# Computed density, mean nearest-neighbour distance and minimum direct gap of selected crystals of three elements

We calculated the density, mean nearest-neighbour distance and minimum direct gap of 13 crystals of three elements with r2SCAN+D3(BJ), using the unnamed plane-wave code. The results are summarized in the table. Mean atomic masses are derived from the formulas and are not outputs of the calculations.

```
crystal  structure  density (g/cm³)  mean nearest-neighbour distance (Å)  mean atomic mass (u)  minimum direct gap (eV)
B3PN2         Amm2            2.249                                 1.56                    15                      1.2
Li2ClF      P4/mmm            2.265                                 2.28                    17                      7.3
Li2SnF6      P-31m            4.343                                 1.98                    27                      6.4
KNa2Cl3       Immm            2.159                                 2.80                    32                      5.8
ZrTiO4        Pmma            4.399                                 1.98                    34                      2.6
MgZn2N2      P-3m1            5.688                                 2.07                    37                      0.8
ScInO3        R-3c            5.657                                 2.05                    42                      2.6
GeSn3O8       Cmmm            6.830                                 1.96                    46                      1.8
ZrSO        P4/nmm            5.662                                 2.37                    46                      1.1
CdSnO2          Pm            6.460                                 2.13                    66                      1.2
VBiC2       P6_3mc            6.897                                 2.01                    71                      0.8
GaInSe2        R3m            5.287                                 2.55                    86                      0.9
W2Te3Se       P3m1            9.508                                 2.66                   138                      0.9
```

At 9.508 g/cm³, the density of W2Te3Se is the highest in the set. At the other end is KNa2Cl3, with 2.159 g/cm³. Crystals with a higher mean atomic mass tend to have a higher density as well.

For GaInSe2 and GeSn3O8, the relation is reversed. The mean atomic mass of GaInSe2 is higher (86 u against 46 u), but its density is lower (5.287 g/cm³ against 6.830 g/cm³). Even with heavier atoms, GaInSe2 ends up less dense than GeSn3O8. Each atom of GaInSe2 occupies 26.891 Å³, while each atom of GeSn3O8 occupies 11.280 Å³, and density is mean atomic mass over volume per atom.